For 14 crystals of space group P-4m2 that contain phosphorus, the formation energy and band gap were obtained from PBEsol calculations in SIESTA and are collected in the following table. The mean atomic mass was obtained from the formula and not from the calculations.

```
crystal	mean atomic mass (u)	formation energy (eV/atom)	band gap (eV)
In6SbAs2P3	87.79	-0.16	0.0
In2PN	68.66	-0.03	0.0
AlBP2	24.93	-0.27	0.6
In4SbP2N	82.12	-0.01	0.0
Ga3InP4	55.99	-0.33	1.4
Ni3Pt3P2	102.91	-0.11	0.0
InB3P4	33.89	-0.14	0.0
GaBP2	35.62	-0.22	0.2
Al2PN	24.74	-0.80	0.0
Al3InP4	39.96	-0.47	1.4
B2PN	16.65	-0.52	0.3
Li2MnCoP2	31.62	-0.68	0.0
Al2AsP	39.96	-0.51	1.1
Al3CuP2Se2	45.55	-0.56	0.9
```

- The formation energy ranges from -0.80 eV/atom for Al2PN to -0.01 eV/atom for In4SbP2N.
- A tendency for the formation energy to be higher in crystals whose mean atomic mass is higher can be seen in the table.
- An exception is found for Al3CuP2Se2 and AlBP2. The mean atomic mass of Al3CuP2Se2 is higher (45.55 u against 24.93 u), yet its formation energy is lower (-0.56 eV/atom against -0.27 eV/atom).
- The mean formation energy amounts to -0.52 eV/atom for the 5 crystals that contain aluminium and to -0.24 eV/atom for the others.
- For AlBP2 and Al2PN, the mean atomic mass is practically identical, at 24.93 u and 24.74 u, whereas the formation energy differs markedly, at -0.27 eV/atom and -0.80 eV/atom.